Listed here are 12 crystals of space group P422 with their density and mean nearest-neighbour distance. I obtained every value from r2SCAN calculations run in VASP 6.6.1.

```
crystal,density (g/cm³),mean nearest-neighbour distance (Å)
Nb8Ni2SiSn,8.291,2.565
ZrHfGe2O8,7.343,1.855
ZrHfSn2O8,7.857,2.033
KNa3In4Te8,5.048,3.019
TaNbSe8,6.565,2.567
In8Cu2AgAu,8.906,2.844
ZrHfSi2O8,6.514,1.751
Cr8B3C,7.003,2.140
Nb8Ni2SiSb,8.328,2.567
K3NaIn4Te8,4.893,3.036
TaNbTe8,7.099,2.893
TaNbS8,4.671,2.246
```

The density ranges from 4.671 g/cm³ for TaNbS8 to 8.906 g/cm³ for In8Cu2AgAu. The density and the mean nearest-neighbour distance do not follow each other in any clear way here.